### Computed bulk modulus, volume per atom and formation energy for crystals that contain zirconium

Calculated with PBE+D3(BJ) in GPAW 26.7.0, the bulk modulus, volume per atom and formation energy of 10 crystals that contain zirconium are summarized in the following table.

\begin{tabular}{lrrr}
\hline
crystal & bulk modulus (GPa) & volume per atom (Å³) & formation energy (eV/atom) \\
\hline
ZrHf2TiBr4N4 (Fmm2) & 43 & 20.412 & -1.703 \\
ZrS2 (CdI2 type) & 41 & 21.667 & -1.691 \\
ZrHf3Se2S6 (Pm) & 39 & 22.338 & -1.609 \\
ZrHfSe2S2 (P3m1) & 38 & 22.965 & -1.521 \\
ZrHfSn2Se4S4 (C2/m) & 36 & 23.543 & -0.910 \\
ZrSe2 (Pa-3) & 88 & 23.655 & -1.075 \\
ZrHfSe4 (P-3m1) & 37 & 24.262 & -1.345 \\
ZrSnSe4 (P-3m1) & 36 & 24.874 & -0.861 \\
ZrTiCl8 (P2) & 13 & 25.931 & -1.813 \\
ZrSnCl8 (P2) & 12 & 27.243 & -1.499 \\
\hline
\end{tabular}

At 88 GPa, the bulk modulus of ZrSe2 is the highest in the table. That of ZrSnCl8, 12 GPa, is the lowest. Crystals with a higher bulk modulus tend to have a smaller volume per atom. For ZrSe2 and ZrHf3Se2S6, the trend does not hold: the bulk modulus is 88 GPa for ZrSe2 and 39 GPa for ZrHf3Se2S6, whereas the volume per atom is 23.655 Å³ and 22.338 Å³, respectively, so the volume per atom of ZrSe2 is larger. Averaged over the 6 crystals that contain selenium, the bulk modulus is 46 GPa. The remaining ones average 27 GPa.